The elastic constant C12, formation energy and Debye temperature of 9 crystals that contain copper are listed in the table below. All values were calculated at the r2SCAN level with the unnamed plane-wave code.

| crystal | C12 (GPa) | formation energy (eV/atom) | elastic Debye temperature (K) |
|---|---|---|---|
| Al5CuRuW (P4/mmm) | 137 | -0.35 | 532.6 |
| Ga2CuPS2 (I-4m2) | 35 | -0.64 | 395.3 |
| V7Cu (I4/mmm) | 159 | 0.04 | 378.6 |
| AlCuAgIr (P3m1) | 118 | -0.14 | 333.6 |
| AlCu2Pt (I-4m2) | 150 | -0.51 | 318.4 |
| Cu2HgSiSe4 (I-42m) | 57 | -0.35 | 240.7 |
| AlCuPt2 (I-4m2) | 204 | -0.58 | 240.1 |
| In2CuBiSe2 (I-4m2) | 28 | -0.32 | 183.1 |
| Cu2O (Pn-3m) | 121 | -0.49 | 158.3 |

For the crystals in the table, the formation energy gives no clear indication of the Debye temperature. The formation energy ranges from -0.64 eV/atom for Ga2CuPS2 to 0.04 eV/atom for V7Cu.